**Longitudinal speed of sound, bulk modulus and estimated Vickers hardness in crystals of space group Cm from calculations**

I calculated the longitudinal speed of sound, bulk modulus and estimated Vickers hardness of 9 crystals of space group Cm with SevenNet-0. The program used was SevenNet 0.13.0. The results are collected in the table.

| crystal | longitudinal speed of sound (km/s) | bulk modulus (GPa) | estimated Vickers hardness (GPa) |
|---|---|---|---|
| Al4As3P | 6.2 | 76.62 | 5.5 |
| Al6SbAsP4 | 6.5 | 79.65 | 5.1 |
| AlB5Sb6 | 5.0 | 97.76 | 4.9 |
| AlGaIn2Sb4 | 3.3 | 38.85 | 2.0 |
| GaIn4Sb3As2 | 3.3 | 39.74 | 2.1 |
| AlIn3Sb2P2 | 3.8 | 46.37 | 2.5 |
| Al2Ga2Sb3As | 4.0 | 48.17 | 2.8 |
| In6As5P | 3.6 | 43.39 | 2.7 |
| Al12SbAs2P9 | 6.7 | 81.72 | 5.0 |

Crystals with a higher estimated Vickers hardness tend to have a higher longitudinal speed of sound as well. This is a general trend and not a strict rule. Comparing Al4As3P and Al12SbAs2P9 shows an exception. The estimated Vickers hardness is higher for Al4As3P (5.5 GPa) than for Al12SbAs2P9 (5.0 GPa). The longitudinal speed of sound, however, is lower for Al4As3P (6.2 km/s) than for Al12SbAs2P9 (6.7 km/s). A mean longitudinal speed of sound of 3.5 km/s is found for the 4 crystals that contain indium. The remaining crystals give a mean of 5.7 km/s.

We should keep one limit in mind. These calculations cannot tell whether each crystal can actually be made. Some are only known on paper.